Here are 10 crystals of space group I-42m that contain sulfur, and for each one we've got the band gap and lattice parameter a, computed with LDA using GPAW 26.7.0.

```json
[
  {"crystal": "CdCu2SnS4", "band gap (eV)": 0.000, "a (Å)": 5.47},
  {"crystal": "AlGaCu2S4", "band gap (eV)": 0.927, "a (Å)": 5.21},
  {"crystal": "ScGaCu2S4", "band gap (eV)": 1.019, "a (Å)": 5.41},
  {"crystal": "NaAg2PS4", "band gap (eV)": 1.453, "a (Å)": 5.96},
  {"crystal": "Mg2GaAuS4", "band gap (eV)": 1.456, "a (Å)": 5.60},
  {"crystal": "Zn2GaAgS4", "band gap (eV)": 1.465, "a (Å)": 5.43},
  {"crystal": "Li2ZnSnS4", "band gap (eV)": 1.714, "a (Å)": 5.33},
  {"crystal": "MgCu2SiS4", "band gap (eV)": 1.741, "a (Å)": 5.33},
  {"crystal": "Li2CdSnS4", "band gap (eV)": 1.804, "a (Å)": 5.56},
  {"crystal": "Mg2GaAgS4", "band gap (eV)": 2.041, "a (Å)": 5.62}
]
```

There's no obvious trend connecting band gap with lattice parameter a in these data. Take the 4 crystals that contain copper: mean band gap 0.922 eV. The others: mean band gap 1.655 eV. Mg2GaAgS4 has the largest band gap here, 2.041 eV. At the other end is CdCu2SnS4, with 0.000 eV.